## Crystals of three elements: minimum direct gap, elastic constant C44, elastic constant C12 and Young's modulus

The table below lists the minimum direct gap, elastic constant C44, elastic constant C12 and Young's modulus of 10 crystals of three elements, all calculated with revPBE in SIESTA 5.4.2.

```
crystal          structure  minimum direct gap (eV)  C44 (GPa)  C12 (GPa)  Young's modulus (GPa)
MgCd3Te4              P3m1                      0.9        8.4      24.94                   28.1
LiBiO3                 R-3                      0.9        8.8      63.49                   53.9
CsNaF2                R-3m                      5.6       15.0      23.16                   33.0
Al3As2P               P3m1                      2.0       37.8      41.92                  106.5
ScGaO3                 R32                      3.5       67.8     137.46                  195.9
LaScO3    cubic perovskite                      2.9       78.3      72.31                  230.0
BaZrO3    cubic perovskite                      3.4       82.5      71.80                  222.0
GaBP2                P-4m2                      0.9       91.1      24.01                  185.4
InBN2                P-4m2                      0.8      104.7      61.22                  264.6
CaSiO3    cubic perovskite                      4.0      196.9     132.11                  343.9
```

On the whole, elastic constant C44 and Young's modulus go together here: where the elastic constant C44 is higher, the Young's modulus is usually higher too. Exceptions exist. Take GaBP2: its elastic constant C44, 91.1 GPa, is higher than that of LaScO3, 78.3 GPa. Yet its Young's modulus, 185.4 GPa, is lower than that of LaScO3, 230.0 GPa. The table spans elastic constant C44 values from 8.4 GPa for MgCd3Te4 up to 196.9 GPa for CaSiO3.